Mean nearest-neighbour distance and formation energy of crystals that contain niobium

The mean nearest-neighbour distance and formation energy given here for 17 crystals that contain niobium come from PET-OMat-S calculations in UPET 0.3.1.

```
crystal     structure  mean nearest-neighbour distance (Å)  formation energy (eV/atom)
TaNb2WMo         Amm2                               2.7781                     −0.0811
NbAs2          I4/mmm                               2.7663                     −0.3704
TaNbRu9W         P3m1                               2.7234                     −0.1061
Nb5Se4           I4/m                               2.6728                     −0.6631
NbW3Si8          Immm                               2.6368                     −0.3643
TaNbAs2          Imm2                               2.6295                     −0.5909
ScNbNi2            Pm                               2.6246                     −0.2904
TiNbAl2Co4     P4/mmm                               2.5510                     −0.5264
Nb2AlCoS2          Pm                               2.3524                     −0.6065
NbSnPbC          P3m1                               2.3210                      0.6598
Zr2NbN3         P-3m1                               2.2659                     −1.5288
HfTiNb2C4         R3m                               2.2382                     −0.7427
Nb2CN           Fd-3m                               2.2175                     −0.7803
NbVCN            Pmm2                               2.1597                     −0.6775
TiNb4CN4         C2/m                               2.1482                     −1.0405
TaNbV2N4         Pmm2                               2.1410                     −1.1732
Ta2NbV3N6         P-6                               1.9986                     −1.0818
```

As a rule, the mean nearest-neighbour distance is larger where the formation energy is higher. NbSnPbC and Nb5Se4 run against the tendency. NbSnPbC has the higher formation energy, 0.6598 eV/atom against −0.6631 eV/atom, yet the smaller mean nearest-neighbour distance, 2.3210 Å against 2.6728 Å. Of the crystals, 6 contain nitrogen. Their mean formation energy is −1.0470 eV/atom, against −0.3347 eV/atom for the rest. NbSnPbC has the highest formation energy in the table (0.6598 eV/atom), Zr2NbN3 the lowest formation energy (−1.5288 eV/atom).